Table of defect formation energy, maximum shift of a host atom and outward shift of the neighbours for titanium vacancies

The defect formation energy, maximum shift of a host atom and outward shift of the neighbours in the following table are calculated values. They were obtained with PBEsol in VASP for 16 titanium vacancies.

| crystal | crystal structure | defect | defect formation energy (eV) | max. shift of a host atom (Å) | mean outward shift of neighbours (Å) |
|---|---|---|---|---|---|
| TiO2 | P4_2/mnm | Ti vacancy, −1.2% biaxial strain in the (001) plane, cell of 23 atoms | 15.1 | 0.425 | 0.16 |
| Ti3NbCo8 | P-4m2 | Ti vacancy (next to 12 Co, 2 Nb and 2 Ti), cell of 23 atoms | 3.0 | 0.268 | -0.03 |
| Ti2SiGe | P-6m2 | Ti vacancy, cell of 35 atoms | 3.0 | 0.251 | -0.20 |
| TiAl2 | Pmmn | Ti vacancy, cell of 23 atoms | 1.7 | 0.221 | -0.05 |
| BaSrTi2O6 | I4mm | Ti vacancy, cell of 29 atoms | 14.9 | 0.208 | 0.11 |
| TiIrO4 | Cmmm | Ti vacancy, cell of 23 atoms | 9.6 | 0.197 | 0.15 |
| SrTiO3 | I4/mcm | Ti vacancy, cell of 39 atoms | 15.2 | 0.164 | 0.09 |
| TiMoN2 | Pmm2 | Ti vacancy, cell of 31 atoms | 5.3 | 0.149 | 0.10 |
| ZrTi2N3 | P2/m | Ti vacancy (site 3 of 3), cell of 23 atoms | 4.5 | 0.103 | 0.07 |
| TiNbH4 | R-3m | Ti vacancy, cell of 23 atoms | 2.5 | 0.092 | -0.03 |
| HfTi2N3 | P-3m1 | Ti vacancy (site 3 of 3), cell of 47 atoms | 4.0 | 0.089 | 0.07 |
| TiNbAlC | P-6m2 | Ti vacancy, +0.5% biaxial strain in the (0001) plane, cell of 31 atoms | 5.2 | 0.077 | 0.07 |
| Ti2CN | P4/mmm | Ti vacancy (next to 4 C and 2 N), cell of 31 atoms | 6.8 | 0.073 | 0.05 |
| ZrTiSi2 | Pmc2_1 | Ti vacancy, cell of 31 atoms | 3.6 | 0.071 | -0.03 |
| Hf2Ti2C3N | R-3m | Ti vacancy, cell of 31 atoms | 9.1 | 0.070 | 0.06 |
| Ti4C3N | Pm-3m | Ti vacancy (next to 6 C), cell of 31 atoms | 8.3 | 0.036 | 0.04 |

The largest outward shift of the neighbours in the table belongs to the Ti vacancy in TiO2 and the smallest outward shift of the neighbours to the Ti vacancy in Ti2SiGe. As a tendency, a crystal with a higher defect formation energy also has a larger outward shift of the neighbours. The Ti vacancy in Ti4C3N and the Ti vacancy in ZrTi2N3 go against this tendency. The defect formation energy is 8.3 eV for the Ti vacancy in Ti4C3N and 4.5 eV for the Ti vacancy in ZrTi2N3, so it is higher for the Ti vacancy in Ti4C3N, but the outward shift of the neighbours of the Ti vacancy in Ti4C3N is smaller: 0.04 Å compared with 0.07 Å. On average, the outward shift of the neighbours is 0.13 Å for the 4 crystals that contain oxygen. For the remaining crystals it is 0.01 Å. All defects here carry no charge. Their energies refer to atoms exchanged with the pure elements.